## Table of volume per atom and density for crystals that contain silicon

Calculations with PBE in VASP give the volume per atom and density of 11 crystals that contain silicon. The table collects the results. The mean atomic mass depends only on the formula. It is therefore not an outcome of the calculations.

```
crystal             mean atomic mass (u)  volume per atom (Å³)  density (g/cm³)
TiSiO4 (F222)                         23                 16.96            2.284
Si4GeC3 (Pm)                          28                 13.29            3.452
ZrSi7C8 (P3m1)                        24                 11.17            3.567
ZrCo2Si6 (P-3m1)                      42                 14.73            4.729
LaSi2 (P4_332)                        65                 22.22            4.859
TiVMoSi6 (P2)                         40                 13.49            4.967
TiCr3Si4 (R3)                         40                 12.81            5.123
SiGeSn2O8 (P-1)                       39                 10.63            6.071
Ni3Pd2PtSi3 (Pm)                      74                 13.19            9.347
Hf2Ni2SiGe (P-4m2)                    96                 16.43            9.685
Hf2SiC (R-3m)                         99                 15.63           10.549
```

- At the top of the range lies Hf2SiC, with a density of 10.549 g/cm³. At the bottom lies TiSiO4, with 2.284 g/cm³.
- A trend is visible. Crystals with a higher mean atomic mass mostly show a higher density.
- Compare ZrCo2Si6 and SiGeSn2O8. The mean atomic mass of ZrCo2Si6 is higher, at 42 u against 39 u. Yet its density is lower: 4.729 g/cm³ against 6.071 g/cm³.
- The atoms of ZrCo2Si6 are heavier than those of SiGeSn2O8. Even so, ZrCo2Si6 is less dense. Each atom takes up more room, with 14.73 Å³ against 10.63 Å³. This fully accounts for the difference.
- Another exception appears when LaSi2 is compared with TiCr3Si4. LaSi2 has a higher mean atomic mass (65 u against 40 u). Its density is still lower (4.859 g/cm³ against 5.123 g/cm³).
- LaSi2 has the heavier atoms, yet it is the less dense of the two. The reason is the room its atoms occupy. Its volume per atom is 22.22 Å³, against 12.81 Å³ for TiCr3Si4. Density is mean atomic mass over volume per atom, so the larger volume decides the matter.
- Of the crystals listed, 3 contain titanium. Their mean density is 4.125 g/cm³. The mean for the remainder is 6.532 g/cm³.